### Computed defect formation energy, gap between filled and empty levels and maximum shift of a host atom for point defects in crystals that contain oxygen

For this table we took 9 point defects in crystals that contain oxygen and ran PBEsol calculations in the unnamed code to get their defect formation energy, gap between filled and empty levels and maximum shift of a host atom.

```json
[
  {"crystal": "YNbO4", "crystal structure": "P2/c", "defect": "Y-on-Nb antisite, cell of 24 atoms", "defect formation energy (eV)": 3.755, "gap between filled and empty levels (eV)": 0.00, "max. shift of a host atom (Å)": 0.35},
  {"crystal": "Y2Zr2O7", "crystal structure": "Fd-3m", "defect": "Zr vacancy, cell of 43 atoms", "defect formation energy (eV)": 16.005, "gap between filled and empty levels (eV)": 0.00, "max. shift of a host atom (Å)": 0.24},
  {"crystal": "BiFeO3", "crystal structure": "R3c", "defect": "Bi vacancy, cell of 39 atoms", "defect formation energy (eV)": 2.554, "gap between filled and empty levels (eV)": 0.00, "max. shift of a host atom (Å)": 0.44},
  {"crystal": "Mg2ZnCdO4", "crystal structure": "P4/mmm", "defect": "F interstitial, cell of 33 atoms", "defect formation energy (eV)": -0.230, "gap between filled and empty levels (eV)": 0.00, "max. shift of a host atom (Å)": 1.27},
  {"crystal": "WMoO6", "crystal structure": "Pc", "defect": "W interstitial, cell of 33 atoms", "defect formation energy (eV)": -0.766, "gap between filled and empty levels (eV)": 0.00, "max. shift of a host atom (Å)": 0.67},
  {"crystal": "ZnGeO3", "crystal structure": "R-3", "defect": "F interstitial, cell of 41 atoms", "defect formation energy (eV)": 2.287, "gap between filled and empty levels (eV)": 0.00, "max. shift of a host atom (Å)": 0.26},
  {"crystal": "ThHf2O6", "crystal structure": "P-31m", "defect": "Hf interstitial, cell of 28 atoms", "defect formation energy (eV)": 3.461, "gap between filled and empty levels (eV)": 0.05, "max. shift of a host atom (Å)": 0.27},
  {"crystal": "Mg3Zn2O5", "crystal structure": "I4/mmm", "defect": "Zn-on-Mg antisite (site 2 of 2), cell of 50 atoms", "defect formation energy (eV)": 2.760, "gap between filled and empty levels (eV)": 2.08, "max. shift of a host atom (Å)": 0.02},
  {"crystal": "NbAlO4", "crystal structure": "Pbcn", "defect": "O interstitial, cell of 49 atoms", "defect formation energy (eV)": 2.342, "gap between filled and empty levels (eV)": 2.60, "max. shift of a host atom (Å)": 0.57}
]
```

For maximum shift of a host atom, the range ran from 0.02 Å for the Zn-on-Mg antisite in Mg3Zn2O5 up to 1.27 Å for the F interstitial in Mg2ZnCdO4. As a tendency rather than a strict rule, the crystals with the higher defect formation energies had the smaller maximum shifts of a host atom. The Y-on-Nb antisite in YNbO4 and the F interstitial in ZnGeO3 were among the cases that broke the trend. With 3.755 eV, the Y-on-Nb antisite in YNbO4 had a defect formation energy that was higher than the 2.287 eV of the F interstitial in ZnGeO3, and still its maximum shift of a host atom of 0.35 Å was larger than the 0.26 Å of the F interstitial in ZnGeO3.

All defects were taken as neutral, with energies referred to atoms exchanged with the pure elements.